Computed substitution energy, maximum gap near the Fermi level, change in volume per atom and distance to the site's neighbours of arsenic-doped crystals

For 10 arsenic-doped crystals, we calculated the substitution energy, maximum gap near the Fermi level, change in volume per atom and distance to the site's neighbours with r2SCAN+D3(BJ), using the unnamed code. The results are collected in the table.

```
crystal,crystal structure,defect,substitution energy (eV),max. gap near the Fermi level (eV),change in volume (%),mean distance to neighbours (Å)
Zn2PN3,Cmc2_1,"As-doped, cell of 36 atoms",3.544,2.28,4.484,2.12
ZnS,P6_3mc,"As-doped, cell of 36 atoms",2.925,2.30,0.756,2.38
Se,P3_121,"As-doped, cell of 27 atoms",0.515,0.53,-3.171,2.42
HfNb3O6,R-3,"As-doped, cell of 40 atoms",6.951,0.72,2.128,2.50
In2SeS,R3m,"As-doped, cell of 32 atoms",1.949,0.61,0.222,2.58
InSe,P6_3/mmc,"As-doped, cell of 32 atoms",1.772,0.53,-0.352,2.58
Sb2S3,C2/m,"As-doped, cell of 30 atoms",1.463,1.22,-2.611,2.68
Sb2Se3,Pnma,"As-doped, cell of 40 atoms",1.375,0.91,-0.465,2.69
BiSbTeSe2,R3m,"As-doped, cell of 35 atoms",0.847,0.42,-1.601,2.72
Bi2Te3,R-3m,"As-doped, cell of 35 atoms",1.175,0.64,-2.112,2.82
```

On the whole, the change in volume per atom rises with the substitution energy: where the substitution energy is higher, the change in volume per atom is mostly larger too. Not every pair fits. Take As-doped Sb2S3 (substitution energy 1.463 eV, change in volume per atom -2.611 %) and As-doped BiSbTeSe2 (substitution energy 0.847 eV, change in volume per atom -1.601 %): As-doped Sb2S3 has the higher substitution energy, yet its change in volume per atom is smaller. The change in volume per atom ranges from -3.171 % for As-doped Se to 4.484 % for As-doped Zn2PN3. The defect energies are for neutral defects, with atoms exchanged with the pure elements.